For 8 point defects in crystals that contain magnesium, the table gives the distance to the site's neighbours and change in volume per atom as calculated with PBE in VASP 6.6.1.

```
crystal    crystal structure                                              defect  mean distance to neighbours (Å)  change in volume (%)
MgCd                    P3m1  16.7% In, +1.5% biaxial strain in the (0001) plane                           3.2568                   2.6
Mg2SeS                  P3m1                          Bi-doped, cell of 32 atoms                           2.8119                   3.2
MgZnO2                    Cm                                             8.33% N                           2.0324                   0.8
MgHgSe2                  R3m                                            12.5% As                           2.5989                  -0.4
Mg2CdO3                 Immm                                             16.7% F                           2.3887                   8.3
MgCuP                   Pnma                                            12.5% Se                           2.7605                   2.8
MgZnGe2O6                 R3                          Au-doped, cell of 40 atoms                           2.1851                   2.3
MgZn3O4                 P3m1                                            16.7% In                           2.2172                   4.5
```

For distance to the site's neighbours, the values run between 2.0324 Å for MgZnO2 with 8.33% N and 3.2568 Å for MgCd with 16.7% In. We find no clear link between distance to the site's neighbours and change in volume per atom in these data. The 4 crystals that contain oxygen have a mean distance to the site's neighbours of 2.2058 Å, the others one of 2.8570 Å.